The values in the table are not measured but calculated: net spin moment per atom, work function, surface energy and mean nearest-neighbour distance for 11 films that contain cobalt, obtained with PBEsol in VASP.

| crystal | crystal structure | film | net moment per atom (μB) | work function (eV) | surface energy (J/m²) | mean nearest-neighbour distance (Å) |
|---|---|---|---|---|---|---|
| CaCo2As2(101) | I4/mmm | 3.7 Å | 0.000 | 4.55 | 1.19 | 2.336 |
| CoCu(100) | C2/m | 12.1 Å | 0.780 | 4.97 | 2.04 | 2.397 |
| AlCo(11-20) | WC type | 8.1 Å | 0.307 | 4.19 | 2.21 | 2.368 |
| LaCoCuGe2(100) | I-4m2 | 8.3 Å | 0.049 | 3.71 | 1.39 | 2.447 |
| FeCo(110) | CsCl type | 6.0 Å | 2.217 | 4.96 | 2.64 | 2.386 |
| Co3Cu(100) | I4/mmm | 5.2 Å | 1.293 | 4.84 | 2.62 | 2.428 |
| CoW(11-20) | WC type | 4.0 Å | 0.627 | 4.29 | 3.04 | 2.442 |
| CoNiCu2(110) | Pmmm | 6.1 Å | 0.545 | 5.05 | 1.92 | 2.401 |
| CoSi(110) | CsCl type | 5.8 Å | 0.020 | 5.02 | 1.20 | 2.340 |
| Fe4Co(100) | C2/m | 5.7 Å | 2.552 | 4.20 | 3.07 | 2.369 |
| Co2Sb(100) | P4/nmm | 3.7 Å | 0.879 | 4.45 | 1.38 | 2.390 |

On the whole, a higher surface energy goes with a larger net spin moment per atom in this table. Check AlCo(11-20) and Co2Sb(100) for yourself. AlCo(11-20) has the higher surface energy (2.21 J/m², against 1.38 J/m² for Co2Sb(100)), yet its net spin moment per atom (0.307 μB) is smaller than that of Co2Sb(100) (0.879 μB).